This report covers 8 point defects in crystals that contain aluminium. Their defect formation energy and density of states near the Fermi level were obtained from PBEsol calculations carried out with SIESTA 5.4.2.

| crystal | crystal structure | defect | defect formation energy (eV) | DOS within 0.4 eV of the Fermi level (states/eV per atom) |
|---|---|---|---|---|
| Ti2AlGa | Cmmm | Ga vacancy, +0.75% biaxial strain in the (100) plane, cell of 31 atoms | 3.0 | 0.86 |
| AlRu | R-3m | Ru vacancy, −1.5% biaxial strain in the (111) plane, cell of 31 atoms | 1.7 | 0.70 |
| TiAlCu6 | Pmm2 | Cu-on-Al antisite, cell of 32 atoms | 1.0 | 0.47 |
| Al4CuRu | P4/mmm | Ru-on-Al antisite, cell of 24 atoms | 0.8 | 0.40 |
| Al2Ga | C2/m | Ga-on-Al antisite (next to 6 Al and 6 Ga), cell of 36 atoms | 0.0 | 0.40 |
| Al2Rh | P4/mmm | Rh interstitial, cell of 25 atoms | −0.4 | 0.35 |
| Ta2AlC | P6_3/mmc | H interstitial, cell of 33 atoms | 0.1 | 0.31 |
| Al2Au | I4/mcm | Al-on-Au antisite, cell of 24 atoms | 0.9 | 0.31 |

The defect formation energy spans the range from −0.4 eV for the Rh interstitial in Al2Rh to 3.0 eV for the Ga vacancy in Ti2AlGa. Most crystals with a higher density of states near the Fermi level also show a higher defect formation energy, but this holds as a tendency rather than a rule. An example that breaks the trend is the Ga-on-Al antisite in Al2Ga, which has a higher density of states near the Fermi level than the Al-on-Au antisite in Al2Au (0.40 states/eV per atom and 0.31 states/eV per atom) but a defect formation energy that is lower (0.0 eV and 0.9 eV).

Each defect is neutral, and its energy is counted for atoms exchanged with the pure elements.